The table below lists the distance to the site's neighbours and change in volume per atom of 15 point defects in crystals that contain copper. All values were calculated with PET-OMAD-S in UPET 0.3.1.

```
crystal        crystal structure                                              defect  mean distance to neighbours (Å)  change in volume (%)
Al4CuPt                     I422                          Cd-doped, cell of 24 atoms                            3.031                  1.33
Al3Cu                     P4/mmm                          Cd-doped, cell of 32 atoms                            2.892                  1.39
Cu3Ag3Sn2                   Pmm2  8.33% Cd, −0.75% biaxial strain in the (100) plane                            2.885                  0.57
Al6CuPt2                   P-3m1                                            16.7% Ge                            2.788                  0.13
Cu10Hg2Sb4S13              I-42m                          Ca-doped, cell of 29 atoms                            2.736                  1.72
CuAgSn                    I4/mmm                                              25% Zn                            2.725                 -3.62
Ni4CuAuSn2                  R-3m                          Al-doped, cell of 32 atoms                            2.715                 -1.27
AlCuPt2                   P4/mmm                          Zn-doped, cell of 32 atoms                            2.695                 -0.05
Al3NiCu                     P3m1                          Ge-doped, cell of 30 atoms                            2.671                  0.05
Ga2Cu                     P4/mmm                          Si-doped, cell of 24 atoms                            2.626                 -0.44
In2Cu2SeS3                    C2                                            12.5% Hg                            2.559                 -0.15
Cu2ZnSnS4                 Pmn2_1                          In-doped, cell of 32 atoms                            2.465                 -0.04
Cu3BiSe4                   I-42m                           W-doped, cell of 32 atoms                            2.380                 -2.06
Al4GaCuO8                  F-43m                          In-doped, cell of 28 atoms                            2.146                  3.65
LaCuO3                      R-3c                          Ag-doped, cell of 40 atoms                            2.095                  2.15
```

- Sorting the table by the change in volume per atom leaves the distance to the site's neighbours without any clear pattern.
- Of the crystals listed, 3 contain platinum. Their mean distance to the site's neighbours is 2.838 Å, while that of the others is 2.575 Å.
- Of the crystals listed, Cd-doped Al4CuPt has the largest distance to the site's neighbours, at 3.031 Å, and Ag-doped LaCuO3 has the smallest distance to the site's neighbours, at 2.095 Å.